The unnamed code was used with PBE to calculate the effective electron mass and transverse speed of sound of the 12 crystals that contain lithium tabulated below.

| crystal | structure | electron mass (mₑ) | transverse speed of sound (km/s) |
|---|---|---|---|
| Li2CdGeSe4 | I-42m | 0.2 | 1.8 |
| Na7LiSe4 | P-43m | 0.2 | 2.3 |
| Na2LiBi3S6 | C2/m | 0.3 | 2.1 |
| NaLi2Bi3S6 | C2/m | 0.3 | 2.1 |
| Na3LiO2 | Ibam | 0.3 | 2.3 |
| Li6BiAs | P4/mmm | 0.4 | 2.5 |
| LiAuTe | Fddd | 0.4 | 0.8 |
| LiGaAsCl | I2_12_12_1 | 0.5 | 1.9 |
| LiAuO | I4/mmm | 0.5 | 1.6 |
| LiAgH2 | Pmn2_1 | 0.6 | 2.2 |
| Li2NbBiO6 | R-3 | 0.7 | 3.6 |
| CsLiCrO4 | F-43m | 3.5 | 2.0 |

There is no discernible trend connecting transverse speed of sound with effective electron mass in this set. The mean transverse speed of sound is 2.6 km/s for the 4 crystals that contain bismuth and 1.9 km/s for those that do not.

The calculations say nothing about whether all of these crystals can be made. Some have only ever been proposed in theory.